**Table of outward shift of the neighbours, maximum shift of a host atom and defect formation energy for point defects in crystals that contain fluorine**

This table holds 11 point defects in crystals that contain fluorine. Its columns give the outward shift of the neighbours, maximum shift of a host atom and defect formation energy. All values came from SevenNet-0+D3(BJ) calculations in SevenNet 0.13.0.

| crystal | crystal structure | defect | mean outward shift of neighbours (Å) | max. shift of a host atom (Å) | defect formation energy (eV) |
|---|---|---|---|---|---|
| LiHF2 | R-3m | F vacancy, −2% biaxial strain in the (0001) plane, cell of 31 atoms | -0.790 | 0.79 | 6.053 |
| RbBe2BO3F2 | R32 | Be vacancy, cell of 35 atoms | 0.187 | 0.41 | 9.234 |
| CsKF2 | P4/mmm | F vacancy (next to 4 Cs and 2 K), cell of 31 atoms | 0.121 | 0.29 | 3.729 |
| Mg3Cl5F | P3m1 | F vacancy, cell of 35 atoms | 0.196 | 0.25 | 4.873 |
| CdF2 | fluorite | Cd vacancy, cell of 23 atoms | 0.193 | 0.19 | 7.298 |
| K2AlF5 | P4/mmm | K vacancy, cell of 31 atoms | 0.074 | 0.19 | 5.203 |
| CaF2 | fluorite | Ca vacancy, cell of 23 atoms | 0.190 | 0.19 | 1.944 |
| K4PtGeF12 | P-3m1 | K vacancy (site 2 of 2), cell of 35 atoms | 0.049 | 0.19 | 5.565 |
| ZnF2 | Pbcn | Zn vacancy, cell of 23 atoms | 0.146 | 0.18 | 0.641 |
| CsF | rock salt | Cs vacancy, cell of 31 atoms | 0.156 | 0.16 | -1.485 |
| NaF | rock salt | Na vacancy, cell of 31 atoms | 0.129 | 0.13 | 0.043 |

- The F vacancy in LiHF2 had the largest maximum shift of a host atom in the table, 0.79 Å. The Na vacancy in NaF had the smallest, 0.13 Å.
- A larger maximum shift of a host atom generally went with a higher defect formation energy. This was a tendency, not a strict rule.
- The F vacancy in CsKF2 went against this. Its maximum shift of a host atom was larger than that of the Cd vacancy in CdF2 (0.29 Å against 0.19 Å). Yet its defect formation energy was lower: 3.729 eV against 7.298 eV.

The defects were neutral. Their energies were taken for atoms exchanged with the pure elements.